For 11 sheets that contain indium the table gives ionisation energy, mean nearest-neighbour distance, energy above the bulk and layer spacing. The numbers were calculated with rev-vdW-DF2, run in VASP.

```
crystal          form  ionisation energy (eV)  mean nearest-neighbour distance (Å)  energy above the bulk (J/m²)  layer spacing (Å)
Al2InTlBr8   2 layers                   6.367                               2.6244                          0.23             5.7278
In2SeS       2 layers                   6.050                               2.5768                          0.24             8.3410
MgIn2Se4     2 layers                   5.499                               2.5963                          0.25            13.2846
Ga3In3Se4S2  2 layers                   5.863                               2.4971                          0.25             8.1861
InSe         2 layers                   5.824                               2.6713                          0.25             8.3690
AlIn2Se3     2 layers                   5.852                               2.5147                          0.26             8.3335
InS          3 layers                   6.171                               2.5420                          0.26             8.1554
In2Te5       2 layers                   5.149                               2.8406                          0.32             6.7773
InBr         3 layers                   4.663                               3.0300                          0.33             6.1814
InI          2 layers                   4.965                               3.2368                          0.36             6.3529
InB2N3       3 layers                   5.624                               1.5678                          0.43             3.2001
```

Energy above the bulk and ionisation energy roughly move against each other: where the energy above the bulk is higher, the ionisation energy is mostly lower. Compare AlIn2Se3 and MgIn2Se4. The energy above the bulk of AlIn2Se3 is higher (0.26 J/m² against 0.25 J/m²), but its ionisation energy is higher (5.852 eV against 5.499 eV). Compare InS with InSe as well. The energy above the bulk is higher for InS, 0.26 J/m² against 0.25 J/m², yet the ionisation energy of InS is higher: 6.171 eV against 5.824 eV for InSe. Averaged over the 5 crystals that contain selenium, the energy above the bulk is 0.25 J/m², against 0.32 J/m² for the rest.